## Mean nearest-neighbour distance, density and density of states near the Fermi level for a set of crystals that contain gallium

The table below lists 10 crystals that contain gallium with their mean nearest-neighbour distance, density and density of states near the Fermi level, all calculated with LDA in CP2K.

<table>
<tr><th>crystal</th><th>structure</th><th>mean nearest-neighbour distance (Å)</th><th>density (g/cm³)</th><th>DOS within 0.2 eV of the Fermi level (states/eV per atom)</th></tr>
<tr><td>GaIn2Te2Se</td><td>Immm</td><td>2.87</td><td>6.81</td><td>0.3</td></tr>
<tr><td>YGaTl</td><td>P-62m</td><td>2.81</td><td>9.06</td><td>0.6</td></tr>
<tr><td>YGaSn</td><td>P-62m</td><td>2.72</td><td>7.05</td><td>0.4</td></tr>
<tr><td>GaInAs2</td><td>R-3m</td><td>2.68</td><td>6.87</td><td>0.5</td></tr>
<tr><td>GaAs</td><td>NiAs type</td><td>2.65</td><td>6.48</td><td>0.4</td></tr>
<tr><td>GaMoAs</td><td>I4mm</td><td>2.63</td><td>9.10</td><td>0.2</td></tr>
<tr><td>GaNi3</td><td>Fm-3m</td><td>2.40</td><td>9.55</td><td>0.7</td></tr>
<tr><td>Ga2InSbN4</td><td>P-42m</td><td>2.03</td><td>6.46</td><td>0.2</td></tr>
<tr><td>Al2GaAsN4</td><td>P-42m</td><td>1.93</td><td>4.56</td><td>0.2</td></tr>
<tr><td>AlGaP2N4</td><td>Pmm2</td><td>1.82</td><td>4.15</td><td>0.1</td></tr>
</table>

- There is a tendency for a higher density of states near the Fermi level to come with a higher density, with some exceptions.
- The trend does not hold for GaAs and GaMoAs. The density of states near the Fermi level is 0.4 states/eV per atom for GaAs and 0.2 states/eV per atom for GaMoAs, while the density is 6.48 g/cm³ for GaAs, which is lower than the 9.10 g/cm³ of GaMoAs.
- The 3 crystals that contain nitrogen have a mean density of 5.06 g/cm³, compared with 7.85 g/cm³ for the others.

These results do not tell us which of the crystals can be made. Some of them exist only on paper.